**Computed formation energy, mean nearest-neighbour distance and Fermi velocity of crystals of space group Immm**

The following table presents the formation energy, mean nearest-neighbour distance and Fermi velocity of 7 crystals of space group Immm, as calculated with PBE using VASP.

| crystal | formation energy (eV/atom) | mean nearest-neighbour distance (Å) | mean Fermi velocity (×10⁵ m/s) |
|---|---|---|---|
| MnFeCo2 | 0.06 | 2.4451 | 2.856 |
| AlRu3 | -0.14 | 2.5303 | 3.108 |
| AgRu3 | 0.57 | 2.5837 | 2.739 |
| ZrTaGe2 | -0.33 | 2.6952 | 5.923 |
| IrRu2 | 0.00 | 2.6973 | 5.633 |
| Ta2AlGe | -0.13 | 2.7083 | 5.237 |
| CdAg2 | -0.05 | 2.9680 | 13.065 |

The mean nearest-neighbour distance ranges from 2.4451 Å for MnFeCo2 to 2.9680 Å for CdAg2. As a rule, though with some deviations, the crystals whose mean nearest-neighbour distance is larger are also those whose Fermi velocity is higher. Ta2AlGe and ZrTaGe2 do not follow the tendency. The mean nearest-neighbour distance is 2.7083 Å for Ta2AlGe and 2.6952 Å for ZrTaGe2, so larger for Ta2AlGe, while the Fermi velocity of Ta2AlGe (5.237 ×10⁵ m/s) is lower than that of ZrTaGe2 (5.923 ×10⁵ m/s).